Below are calculated values of the effective electron mass and effective hole mass for 11 crystals of four elements. The method throughout was r2SCAN, run in GPAW. The geometries used here come from an earlier relaxation with PBEsol. The mean atomic mass is not a calculated result. It follows directly from the formula.

```
crystal,structure,electron mass (mₑ),mean atomic mass (u),hole mass (mₑ)
CaZnC2O6,R-3,1.05,22.5,2.262
Mg2TiGeO6,R3,1.53,26.5,1.622
AlBAsN,P3m1,0.26,31.7,0.304
YGa4BN6,P3m1,0.23,38.6,1.121
AlGa4InN6,Cm,0.19,42.1,0.563
ZnCu2SiS4,I-4,0.25,43.6,1.020
ZnCu2GeS4,I-4,0.18,49.2,0.438
AlGaInP3,P3m1,0.16,50.7,0.275
AlGaIn2S6,P-6m2,0.16,51.9,1.032
AlIn3As2P2,Fmm2,0.09,72.9,0.179
TlGeI2Br,Cm,0.23,122.1,0.169
```

The largest effective hole mass in the table belongs to CaZnC2O6 (2.262 mₑ), and the smallest to TlGeI2Br (0.169 mₑ). By and large, the mean atomic mass falls as the effective hole mass rises. Crystals whose effective hole mass is larger tend to have a mean atomic mass that is lower.

Compare AlGaIn2S6 and AlBAsN. Although AlGaIn2S6 has the larger effective hole mass (1.032 mₑ, with 0.304 mₑ for AlBAsN), its mean atomic mass is higher, at 51.9 u against 31.7 u. Taking only the 5 crystals that contain aluminium gives a mean effective hole mass of 0.471 mₑ. The rest of the table gives 1.105 mₑ.